Calculated formation energy, density, effective hole mass and effective electron mass for crystals of four elements

Listed below are 11 crystals of four elements together with their formation energy, density, effective hole mass and effective electron mass, each obtained from an MS2 calculation in GPAW.

```
crystal            formation energy (eV/atom)  density (g/cm³)  hole mass (mₑ)  electron mass (mₑ)
GaIn2AsP2 (Imm2)                      -0.2807             4.89            0.17                0.07
Na2InCuP2 (P-4m2)                     -0.2871             4.07            0.23                0.10
Na2LiInP2 (P-4m2)                     -0.5357             3.12            0.31                0.12
Zn4TeSeS2 (Cm)                        -0.6230             4.95            0.34                0.16
Al4SeC2S (I-4)                        -0.5963             3.19            0.47                0.32
HfMnIrGe (F-43m)                      -0.5379            14.30            0.32                0.36
AlGaCdTe4 (I-4)                       -0.4220             5.30            0.32                0.53
TiMnIrGe (F-43m)                      -0.6509            11.52            0.38                0.55
Y2ScAlO6 (P-6m2)                      -3.4852             4.54            1.43                0.90
Li2ScBiS4 (C2/m)                      -1.3732             4.20            0.68                0.98
ZrMnIrGe (F-43m)                      -0.5108            11.60            0.35                2.38
```

Taken as a whole, the table suggests that a larger effective electron mass usually accompanies a larger effective hole mass. One departure from the trend involves Al4SeC2S and AlGaCdTe4. The effective hole mass is 0.47 mₑ for Al4SeC2S and 0.32 mₑ for AlGaCdTe4, whereas the effective electron mass is 0.32 mₑ and 0.53 mₑ respectively, so the effective electron mass of Al4SeC2S is smaller despite its larger effective hole mass. A mean effective electron mass of 1.10 mₑ is found for the 3 crystals that contain germanium, and one of 0.40 mₑ for those that do not.